This table holds calculated values for 10 point defects in crystals that contain calcium. It gives their change in volume per atom and substitution energy. PBEsol in VASP was used.

| crystal | crystal structure | defect | change in volume (%) | substitution energy (eV) |
|---|---|---|---|---|
| CaCuSb | P6_3/mmc | Sn-doped, cell of 24 atoms | -0.693 | 0.690 |
| CaPd2Ge2 | I4/mmm | Hf-doped, cell of 25 atoms | -2.499 | 1.379 |
| CaHgBi | half-Heusler | Cd-doped, cell of 24 atoms | 0.143 | 0.274 |
| CaNi4Si2Pb | P-6m2 | Cu-doped, cell of 32 atoms | 0.425 | 0.573 |
| Rb2Ca2SbAs | P4mm | Sr-doped, +1.5% biaxial strain in the (001) plane, cell of 24 atoms | -0.649 | 0.592 |
| CaC2 | C2/c | P-doped, cell of 24 atoms | 0.501 | 0.677 |
| CaAgP | P-62m | Zn-doped, cell of 27 atoms | -0.192 | 0.708 |
| CaMgF4 | P4/mmm | Na-doped, cell of 24 atoms | -0.561 | 6.706 |
| CaNiH3 | cubic perovskite | Cd-doped, cell of 35 atoms | -1.365 | 2.878 |
| CaAl2 | cubic Laves | In-doped, cell of 24 atoms | 1.414 | -0.010 |

The substitution energy is highest for Na-doped CaMgF4 (6.706 eV) and lowest for In-doped CaAl2 (-0.010 eV). Crystals with a larger change in volume per atom mostly have a lower substitution energy.

One exception is P-doped CaC2. It has a larger change in volume per atom than Cd-doped CaHgBi (0.501 % against 0.143 %), but a higher substitution energy (0.677 eV against 0.274 eV). A further exception is Zn-doped CaAgP compared with Sr-doped Rb2Ca2SbAs. The change in volume per atom of Zn-doped CaAgP is larger, -0.192 % compared with -0.649 %. Yet its substitution energy, 0.708 eV, is higher than the 0.592 eV of Sr-doped Rb2Ca2SbAs. All defects are neutral. Atoms are exchanged with the pure elements.